**Calculated surface energy and electron affinity of films with (11-20) faces**

The table below lists the surface energy and electron affinity of 10 films with (11-20) faces, as calculated with HSE06 in the unnamed plane-wave code.

```
crystal             crystal structure    film  surface energy (J/m²)  electron affinity (eV)
ZrZnN2(11-20)                    P3m1   4.9 Å                    1.6                    1.91
MgTe(11-20)                 NiAs type   6.3 Å                    0.5                    4.25
RbGaSbH(11-20)                   P3m1  10.9 Å                    0.4                    2.31
MgCN2(11-20)                 P6_3/mmc   6.5 Å                    0.7                    1.68
Al2Ga3SbP4(11-20)                 R3m   7.9 Å                    0.7                    3.97
ZnSe(11-20)                       R3m   4.0 Å                    0.3                    2.96
CaSnO3(11-20)                     R-3   8.3 Å                    1.2                    3.49
ZrGe2O6(11-20)                  P-31m   9.8 Å                    1.3                    3.25
Zn2Cd2SeS3(11-20)                 R3m   4.0 Å                    0.3                    3.34
Mg2Zn3TeSe4(11-20)                R3m   4.1 Å                    0.2                    3.03
```

The surface energy ranges from 0.2 J/m² for Mg2Zn3TeSe4(11-20) to 1.6 J/m² for ZrZnN2(11-20). Within this set of crystals, the electron affinity does not appear to depend on the surface energy in any systematic way. Separating out the 3 crystals that contain selenium gives a mean surface energy of 0.3 J/m² for this group and 0.9 J/m² for the others.